## Aluminium-doped crystals that contain selenium: change in volume per atom, distance to the site's neighbours and maximum gap near the Fermi level

The table below lists the change in volume per atom, distance to the site's neighbours and maximum gap near the Fermi level of 7 aluminium-doped crystals that contain selenium, all calculated with PBEsol in Quantum ESPRESSO.

| crystal | crystal structure | defect | change in volume (%) | mean distance to neighbours (Å) | max. gap near the Fermi level (eV) |
|---|---|---|---|---|---|
| Zn2HgTe2Se | I-4m2 | Al-doped, cell of 30 atoms | -0.42 | 2.64 | 0.3 |
| Zn2Cd2SeS3 | Cm | Al-doped, cell of 32 atoms | -0.41 | 2.30 | 1.2 |
| Cd3Se2S | P3m1 | Al-doped, cell of 36 atoms | -0.27 | 2.43 | 0.6 |
| Cd5Te4Se | R3m | Al-doped, cell of 30 atoms | -0.09 | 2.66 | 0.2 |
| Mg2Cd4TeSe5 | P3m1 | Al-doped, cell of 48 atoms | 0.03 | 2.53 | 0.3 |
| MgZnCd2Se4 | Amm2 | Al-doped, cell of 32 atoms | 0.36 | 2.43 | 0.9 |
| ZnCdSe2 | P-4m2 | Al-doped, cell of 32 atoms | 1.32 | 2.44 | 0.7 |

Crystals with a larger distance to the site's neighbours tend to have a smaller maximum gap near the Fermi level, though there are exceptions. Exceptions exist. For Al-doped ZnCdSe2, the distance to the site's neighbours is 2.44 Å and the maximum gap near the Fermi level 0.7 eV, for Al-doped Cd3Se2S they are 2.43 Å and 0.6 eV, so the distance to the site's neighbours of Al-doped ZnCdSe2 is larger while its maximum gap near the Fermi level is larger.

For distance to the site's neighbours, the extremes are Al-doped Cd5Te4Se (2.66 Å), with the largest value, and Al-doped Zn2Cd2SeS3 (2.30 Å), with the smallest value. The 3 crystals that contain tellurium have a mean distance to the site's neighbours of 2.61 Å. The rest average 2.40 Å.